# Minimum optical phonon frequency, Poisson's ratio and transverse speed of sound of crystals of space group C2/m that contain oxygen

Let me start with what is in the table: 10 crystals of space group C2/m that contain oxygen and their minimum optical phonon frequency, Poisson's ratio and transverse speed of sound, each value from a VASP calculation with PBE.

| crystal | min. optical phonon at Γ (cm⁻¹) | Poisson's ratio | transverse speed of sound (km/s) |
|---|---|---|---|
| Mg4SiSnO8 | 145.2 | 0.28 | 4.322 |
| Mg4SiGeO8 | 163.9 | 0.28 | 4.641 |
| Na2LiCo3O6 | 122.1 | 0.25 | 4.183 |
| Hf2In2O7 | 44.2 | 0.39 | 1.945 |
| NaNiO2 | 179.5 | 0.26 | 3.687 |
| NaMnO2 | 148.9 | 0.23 | 3.714 |
| Cd2Sn3O8 | 85.3 | 0.35 | 2.349 |
| Sr2ScTaO6 | 61.2 | 0.28 | 3.540 |
| ScGaO3 | 91.7 | 0.30 | 3.819 |
| ScAlCu2O4 | 92.7 | 0.33 | 3.509 |

Nothing in the table has a transverse speed of sound above that of Mg4SiGeO8, 4.641 km/s, or below that of Hf2In2O7, 1.945 km/s. On the whole, transverse speed of sound and minimum optical phonon frequency go up together, in the sense that crystals whose transverse speed of sound is higher mostly have a higher minimum optical phonon frequency. One exception is Mg4SiSnO8 against NaNiO2: Mg4SiSnO8 has the higher transverse speed of sound (4.322 km/s against 3.687 km/s), yet its minimum optical phonon frequency is lower, 145.2 cm⁻¹ against 179.5 cm⁻¹.